The table lists work function and surface energy for 7 films with (10-11) faces, calculated with PBEsol in GPAW.

```
crystal          crystal structure    film  work function (eV)  surface energy (J/m²)
SrAl2Si2(10-11)              P-3m1  13.0 Å                3.61                   0.65
SiC2(10-11)                  P-3m1  11.9 Å                4.47                   2.14
Bi(10-11)                     R-3m  18.6 Å                4.28                   0.37
Fe2O3(10-11)                  R-3c   7.8 Å                5.19                   1.64
Rh(10-11)                      hcp  10.3 Å                5.20                   2.46
Y2C(10-11)                    R-3m  12.2 Å                2.74                   1.27
Ca2P(10-11)                   R-3m  10.6 Å                2.61                   0.57
```

In most pairs of crystals, the one with the larger work function also has the higher surface energy. A departure from this pattern is seen for Bi(10-11) and Y2C(10-11). Their work functions are 4.28 eV and 2.74 eV, so Bi(10-11) has the larger work function, but the surface energies are 0.37 J/m² and 1.27 J/m², so the surface energy of Bi(10-11) is lower. Among these crystals, Rh(10-11) has the largest work function, 5.20 eV, and Ca2P(10-11) has the smallest, 2.61 eV.